# The work function and density of states near the Fermi level of films that contain zirconium from calculation

We calculated the work function and density of states near the Fermi level of 6 films that contain zirconium with PW91 in Quantum ESPRESSO. The table collects the results. Before the calculations, each structure was relaxed with PBE.

```
crystal          crystal structure                    film  work function (eV)  DOS within 0.2 eV of the Fermi level (states/eV per atom)
ZrS(110)                         –   8 Å, S at the surface                3.05                                                        0.6
ZrNbC2(001)                      –  9 Å, Zr at the surface                3.39                                                        0.3
Zr3Te2S(110)                     –  8 Å, Te at the surface                3.94                                                        0.8
ZrInCuBi(100)               P4/nmm                   6.3 Å                4.05                                                        0.6
ZrTaIr2Si2(100)             Pmn2_1                   7.8 Å                4.57                                                        0.7
ZrIr3(111)              Cu3Au type                  11.5 Å                4.77                                                        1.0
```

Of all entries, ZrIr3(111) has the largest work function and ZrS(110) the smallest work function, with 4.77 eV and 3.05 eV. In general, the density of states near the Fermi level is higher for crystals whose work function is larger. ZrNbC2(001) runs against this tendency: its work function is larger than that of ZrS(110) (3.39 eV vs. 3.05 eV), but its density of states near the Fermi level is lower (0.3 states/eV per atom vs. 0.6 states/eV per atom).